# Point defects in crystals that contain barium, with calculated maximum atomic spin moment and maximum gap near the Fermi level

For 7 point defects in crystals that contain barium, the maximum atomic spin moment and maximum gap near the Fermi level were calculated with mBJ in VASP 6.6.1 and collected in the table below. Structural relaxation had been carried out earlier with a different method, r2SCAN.

| crystal | crystal structure | defect | max. spin moment of an atom (μB) | max. gap near the Fermi level (eV) |
|---|---|---|---|---|
| BaMoO4 | I4_1/a | Na-doped, cell of 24 atoms | 0.4 | 3.847 |
| BaClF | P4/nmm | F vacancy, cell of 23 atoms | 0.0 | 4.166 |
| Ba2HfTiO6 | Fm-3m | Fe-doped, cell of 40 atoms | 3.6 | 0.888 |
| Ba2BiSbCl2O4 | Amm2 | Bi-on-Ba antisite (site 2 of 2), cell of 30 atoms | 0.5 | 2.404 |
| BaTiO3 | Amm2 | Ti-on-Ba antisite, cell of 30 atoms | 1.4 | 2.494 |
| Ba2ZrSnO6 | P4/mmm | 8.33% N | 0.7 | 2.414 |
| BaIF | P4/nmm | S-doped, cell of 24 atoms | 0.5 | 2.978 |

Fe-doped Ba2HfTiO6 showed the largest maximum atomic spin moment in the table (3.6 μB), while the smallest maximum atomic spin moment, 0.0 μB, was found for the F vacancy in BaClF. The crystals with the larger maximum gap near the Fermi level generally had the smaller maximum atomic spin moment. The tendency did not hold for the Ti-on-Ba antisite in BaTiO3 and the Bi-on-Ba antisite in Ba2BiSbCl2O4. With a larger maximum gap near the Fermi level (2.494 eV against 2.404 eV), the Ti-on-Ba antisite in BaTiO3 nevertheless had the larger maximum atomic spin moment of the two (1.4 μB against 0.5 μB).